The Debye temperature, volume per atom and bulk modulus given here for 11 crystals that contain niobium come from PBE calculations in the unnamed plane-wave code.

```
crystal	structure	elastic Debye temperature (K)	volume per atom (Å³)	bulk modulus (GPa)
TaNb3N4	C2	728.91	10.95	318.8
TaNbN2	Pc	680.93	10.94	324.7
NbO2	rutile	604.05	11.98	235.2
Nb2CrWN2	P4mm	579.07	11.91	293.5
NbSiC2	P3m1	565.10	12.36	194.0
TaNbP2	Pc	484.25	15.94	196.6
NbGe2	P6_222	472.70	16.46	143.2
KNbO3	R3m	369.28	13.42	98.9
NbSbO4	Pnna	277.56	14.28	71.7
NbBiO4	Pnna	245.88	14.50	72.6
NbPb2	P6_222	222.65	23.70	84.2
```

TaNb3N4 has the highest Debye temperature in the table (728.91 K), NbPb2 the lowest Debye temperature (222.65 K). Where the bulk modulus is higher, the Debye temperature is mostly higher as well. Against this, NbPb2 has a higher bulk modulus than NbSbO4 (84.2 GPa against 71.7 GPa) but a lower Debye temperature (222.65 K against 277.56 K). Of the crystals, 3 contain nitrogen. Their mean Debye temperature is 662.97 K, against 405.18 K for the rest. Calculations with PBE usually overestimate volumes slightly and therefore underestimate densities slightly.